## Crystals of space group Cm: densities of states near the Fermi level

Calculations with TPSS in VASP gave the densities of states near the Fermi level listed here. The table holds 12 crystals of space group Cm. These calculations start from structures relaxed with r2SCAN. Unlike the other columns, the mean atomic mass is not computed. The formula gives it.

| crystal | DOS within 0.2 eV of the Fermi level (states/eV per atom) | mean atomic mass (u) |
|---|---|---|
| W2GeSn3 | 0.279 | 132.7 |
| Nb2W2Mo | 0.509 | 129.9 |
| PtW2Si3 | 0.457 | 107.8 |
| HfW3Si5 | 0.370 | 96.7 |
| W2Si3Ge | 0.102 | 87.4 |
| ZrW3Si5 | 0.387 | 87.0 |
| TaNb3As2P2 | 0.167 | 83.9 |
| WMoSbP3 | 0.178 | 82.4 |
| WMoAsP3 | 0.178 | 74.6 |
| WMoP3N | 0.179 | 64.5 |
| SiGe2C | 0.056 | 46.3 |
| InBN2 | 0.031 | 38.4 |

Sort the crystals by mean atomic mass. The density of states near the Fermi level then mostly rises along the list. So a higher mean atomic mass tends to go with a higher density of states near the Fermi level. The tendency does not hold for W2Si3Ge and WMoP3N. The mean atomic mass is 87.4 u for W2Si3Ge and 64.5 u for WMoP3N. The density of states near the Fermi level is 0.102 states/eV per atom for W2Si3Ge and 0.179 states/eV per atom for WMoP3N, so lower for W2Si3Ge. The highest density of states near the Fermi level in the table belongs to Nb2W2Mo. The lowest belongs to InBN2.